Table of volume per atom and lattice parameter c for crystals of space group P4_2/n

We calculate the volume per atom and lattice parameter c of 6 crystals of space group P4_2/n with PBE, using VASP, and collect the results in the table below. Note the difference in origin: the calculations give the other values, while the formula gives the mean atomic mass.

| crystal | volume per atom (Å³) | mean atomic mass (u) | c (Å) |
|---|---|---|---|
| LaCr4C4 | 10.8 | 43.88 | 3.774 |
| PrMn4C4 | 10.1 | 45.41 | 3.640 |
| PrNi4C4 | 10.6 | 47.08 | 3.727 |
| TmMn4B4 | 10.6 | 47.99 | 3.926 |
| DyCo4C4 | 9.8 | 49.59 | 3.568 |
| LuFe4C4 | 9.5 | 49.60 | 3.583 |

As the lattice parameter c rises, the volume per atom tends to rise too. The tendency breaks for TmMn4B4 and LaCr4C4. With 3.926 Å against 3.774 Å, the lattice parameter c of TmMn4B4 is larger, yet its volume per atom (10.6 Å³) is smaller than that of LaCr4C4 (10.8 Å³).